# Properties of crystals of space group P3m1: elastic constant C12, elastic constant C11, formation energy and shear modulus

For 15 crystals of space group P3m1, the elastic constant C12, elastic constant C11, formation energy and shear modulus were calculated with rVV10, using the unnamed code, and are collected in the table.

```
crystal      C12 (GPa)  C11 (GPa)  formation energy (eV/atom)  shear modulus (GPa)
Pb3I5Br          12.78         28                     −1.0194                    7
HgGeS            17.01         50                     −0.2306                    6
PTeI             20.30         73                     −0.1256                   17
Hf2TeSe2S        21.24        101                     −1.2389                   21
Bi5SbTe3Se3      22.12         75                     −0.2643                   21
Sc3GeSbSe7       27.46         89                     −1.1044                   20
ScSn2SbSe5       27.64         81                     −0.7189                   23
ScGeSnSbSe5      28.09         86                     −0.6766                   25
HfSnSe2S2        28.32        115                     −0.9323                   21
Mo4Te7Se         31.79        118                     −0.2202                   27
Hf2Te3Se         32.15         89                     −0.7353                   15
GeSnSe2S2        37.83         98                     −0.2552                   16
SrAlSiH          38.09        139                     −0.4705                   40
PtSeO            74.34        212                     −0.3778                   43
Sc5InSbN5        88.64        156                     −1.2825                   35
```

Where the shear modulus is higher, the elastic constant C11 is usually higher too. Not all crystals follow this pattern. For Bi5SbTe3Se3, the shear modulus is 21 GPa and thus higher than the 16 GPa of GeSnSe2S2, while the elastic constant C11 of Bi5SbTe3Se3 (75 GPa) is lower than that of GeSnSe2S2 (98 GPa). Against the tendency as well, an elastic constant C11 of 86 GPa is computed for ScGeSnSbSe5, which is lower than the 101 GPa of Hf2TeSe2S, although the shear modulus of ScGeSnSbSe5 (25 GPa) is higher than that of Hf2TeSe2S (21 GPa).

Calculations of this kind leave open whether all of these crystals can be made, and some of them exist only on paper.